## Ionisation energy and minimum direct gap computed for films that contain phosphorus

Listed below are ionisation energy and minimum direct gap for 12 films that contain phosphorus. None of the values is measured, since all come from LDA calculations in CP2K. All calculations start from structures that had been relaxed with r2SCAN.

```
crystal          crystal structure    film  ionisation energy (eV)  minimum direct gap (eV)
In3P2N(11-20)                 P3m1   7.9 Å                    5.38                     0.78
Al2InBP4(11-20)               P3m1   5.6 Å                    5.20                     0.41
Al5SbAs3P(010)                  Cm   8.1 Å                    5.42                     1.19
AlInP2(100)                  P-4m2  14.0 Å                    5.44                     1.39
AlGaAsP(11-20)                P3m1   7.9 Å                    5.53                     1.70
Ga2In3P5(100)                   C2   9.0 Å                    4.71                     1.20
GaAlP2(11-20)                 P3m1   9.6 Å                    5.74                     1.74
AlGa3P2N2(010)                  Cm   7.0 Å                    5.59                     1.57
Al2In2BP5(010)                  Cm   3.8 Å                    5.83                     1.83
Al2InP3(100)                  Imm2   4.0 Å                    6.06                     2.20
Ga2InP3(110)                Cmc2_1  11.6 Å                    5.51                     1.46
In5AsP3N(010)                 Imm2   4.1 Å                    5.17                     0.41
```

- The ionisation energy ranges from 4.71 eV for Ga2In3P5(100) to 6.06 eV for Al2InP3(100).
- Where the minimum direct gap is larger, the ionisation energy is usually higher as well.
- One exception concerns Ga2In3P5(100) and In3P2N(11-20). Of the two, Ga2In3P5(100) has the larger minimum direct gap, at 1.20 eV compared with 0.78 eV. Its ionisation energy of 4.71 eV is nevertheless lower than the 5.38 eV found for In3P2N(11-20).
- Crystals that contain aluminium number 8 in this table. Their mean ionisation energy is 5.60 eV, compared with 5.19 eV for the others.